**Calculated formation energy and maximum atomic spin moment of crystals of space group I4/mmm that contain palladium**

Below are formation energy and maximum atomic spin moment of 10 crystals of space group I4/mmm that contain palladium, calculated with PBEsol using Quantum ESPRESSO.

```
crystal         formation energy (eV/atom)  max. spin moment of an atom (μB)
Mn2Fe2Co10NiPd                       0.070                               2.7
Co3Pd2                               0.063                               2.0
Co4Pd                                0.057                               1.8
Ni2Pd                                0.039                               0.8
Fe2Pd                                0.032                               2.8
Mn2NiPd                              0.014                               3.6
MnCo2NiPd12                         -0.017                               3.8
Mn2CoNi12Pd                         -0.019                               3.1
Fe3Pd2                              -0.034                               2.8
Mn2FeCoNi10Pd2                      -0.060                               3.4
```

On the whole, maximum atomic spin moment runs against formation energy: where the formation energy is higher, the maximum atomic spin moment tends to be smaller. The trend does not hold for Mn2Fe2Co10NiPd and Ni2Pd. Although the formation energy of Mn2Fe2Co10NiPd is higher (0.070 eV/atom versus 0.039 eV/atom), its maximum atomic spin moment is larger (2.7 μB versus 0.8 μB). Split by whether they contain manganese, the crystals differ in mean maximum atomic spin moment: 3.3 μB for those 5, 2.0 μB for the others. The largest maximum atomic spin moment in the table belongs to MnCo2NiPd12, at 3.8 μB, and the smallest to Ni2Pd, at 0.8 μB.